Crystals that contain niobium: density of states near the Fermi level, degree of spin polarisation near the Fermi level and net spin moment per atom

Calculated quantities: density of states near the Fermi level, degree of spin polarisation near the Fermi level and net spin moment per atom. Set: 6 crystals that contain niobium. Method: RPBE. Program: SIESTA. Atomic positions and cell parameters were taken from a preceding PBEsol relaxation. Mean atomic mass is listed for reference. It is determined by the formula and not by the calculations.

| crystal | structure | DOS within 0.2 eV of the Fermi level (states/eV per atom) | degree of spin polarisation (%) | net moment per atom (μB) | mean atomic mass (u) |
|---|---|---|---|---|---|
| Nb2FeRu | P4/mmm | 0.8 | 31.51 | 0.37 | 85.7 |
| TiNbO4 | P-4m2 | 0.7 | 90.16 | 0.16 | 34.1 |
| TiNbO4 | I-4m2 | 0.6 | 65.65 | 0.10 | 34.1 |
| NbVO4 | I-4m2 | 0.5 | 89.82 | 0.31 | 34.6 |
| Sr2NbRuO6 | C2/m | 0.3 | 81.96 | 0.10 | 46.5 |
| Sr2NbRuO6 | I4/m | 0.3 | 83.91 | 0.10 | 46.5 |

In general, where the net spin moment per atom is larger, the density of states near the Fermi level is higher too. Compare NbVO4 (net spin moment per atom 0.31 μB, density of states near the Fermi level 0.5 states/eV per atom) with TiNbO4 (P-4m2) (net spin moment per atom 0.16 μB, density of states near the Fermi level 0.7 states/eV per atom). Here the crystal with the larger net spin moment per atom has the lower density of states near the Fermi level.